Films with (010) faces and their calculated work function and density of states near the Fermi level

For 8 films with (010) faces we calculated the work function and density of states near the Fermi level with RPBE in VASP, and the table collects the results. One thing to keep in mind is that the structures were relaxed with PBEsol before these calculations were done.

```
crystal	crystal structure	film	work function (eV)	DOS within 0.2 eV of the Fermi level (states/eV per atom)
NbSb2(010)	C2/m	7.2 Å	4.26	0.616
Ta2AsP(010)	Imm2	10.2 Å	4.55	0.512
NbWO4(010)	Cmmm	14.1 Å	4.75	0.488
Ti2SiC(010)	Pmc2_1	9.4 Å	4.13	0.623
PdSe2(010)	Pa-3	12.5 Å	4.71	0.461
IrTe2(010)	C2/m	6.0 Å	4.78	0.596
Nb2AsP(010)	Imm2	6.8 Å	4.46	0.586
NbVS4(010)	Cmmm	16.6 Å	5.30	0.623
```

If you look for a relation between the work function and the density of states near the Fermi level here, you won't find a clear one. NbWO4(010) and IrTe2(010) have nearly the same work function, 4.75 eV and 4.78 eV, but their density of states near the Fermi level differs clearly: 0.488 states/eV per atom against 0.596 states/eV per atom.